Here we look at 12 titanium vacancies. For each one, the table gives the defect formation energy and maximum shift of a host atom, calculated with PET-OMat-S using UPET.

| crystal | crystal structure | defect | defect formation energy (eV) | max. shift of a host atom (Å) |
|---|---|---|---|---|
| HfTiW4 | F-43m | Ti vacancy, cell of 23 atoms | 4.89 | 0.02 |
| TiWC2 | P-6m2 | Ti vacancy, cell of 31 atoms | 5.08 | 0.06 |
| TiTaAl2 | Pmmm | Ti vacancy, cell of 31 atoms | 1.91 | 0.06 |
| Ti | fcc | Ti vacancy, cell of 26 atoms | 1.60 | 0.06 |
| TiAl4Cu | I-4m2 | Ti vacancy, cell of 23 atoms | 1.59 | 0.07 |
| TiAlMoC | P-6m2 | Ti vacancy, cell of 31 atoms | 4.04 | 0.09 |
| ZrTi2N3 | P-3m1 | Ti vacancy, cell of 23 atoms | 3.43 | 0.10 |
| TiZn3AgP4 | P-43m | Ti vacancy, cell of 35 atoms | 4.62 | 0.16 |
| Ti4Si3Ge | P2/m | Ti vacancy (site 2 of 2), cell of 31 atoms | 1.76 | 0.18 |
| Hf3TiC4 | Pmmm | Ti vacancy, cell of 31 atoms | 8.22 | 0.19 |
| NaTi2O4 | spinel | Ti vacancy, cell of 27 atoms | 2.88 | 0.46 |
| TiCdAsP | R3m | Ti vacancy, +1% biaxial strain in the (0001) plane, cell of 31 atoms | 1.98 | 2.02 |

Of all the crystals in the table, the Ti vacancy in TiCdAsP has the largest maximum shift of a host atom, at 2.02 Å, and the Ti vacancy in HfTiW4 has the smallest maximum shift of a host atom, at 0.02 Å. The defect formation energy and the maximum shift of a host atom show no clear connection in these results.

All defects in this section are neutral. Their energies refer to atoms being exchanged with the pure elements.